### Electron affinity, minimum direct gap and ionisation energy of single layers: calculated values

Using Quantum ESPRESSO at the PBE+D3 level, the electron affinity, minimum direct gap and ionisation energy were worked out for 7 single layers, as the table shows. Before these calculations, the crystal structures had been relaxed with PBE.

| crystal | electron affinity (eV) | minimum direct gap (eV) | ionisation energy (eV) |
|---|---|---|---|
| SrBi2O4 | 1.95 | 2.959 | 4.7 |
| ZnHgCl4 | 5.02 | 2.419 | 7.4 |
| CdHgBr4 | 4.93 | 2.138 | 7.1 |
| Bi2SeS2 | 3.83 | 1.384 | 5.1 |
| BiSbSe3 | 5.00 | 1.103 | 5.6 |
| BiSbTe3 | 4.41 | 1.059 | 5.2 |
| GeSnSe4 | 5.56 | 0.421 | 5.8 |

The electron affinity ranged from 1.95 eV for SrBi2O4 to 5.56 eV for GeSnSe4. Broadly, the crystals with the higher ionisation energies were also those with the larger electron affinities. One exception was ZnHgCl4 compared with GeSnSe4. Its ionisation energy was higher, at 7.4 eV versus 5.8 eV, but its electron affinity, at 5.02 eV, was smaller than the 5.56 eV of GeSnSe4.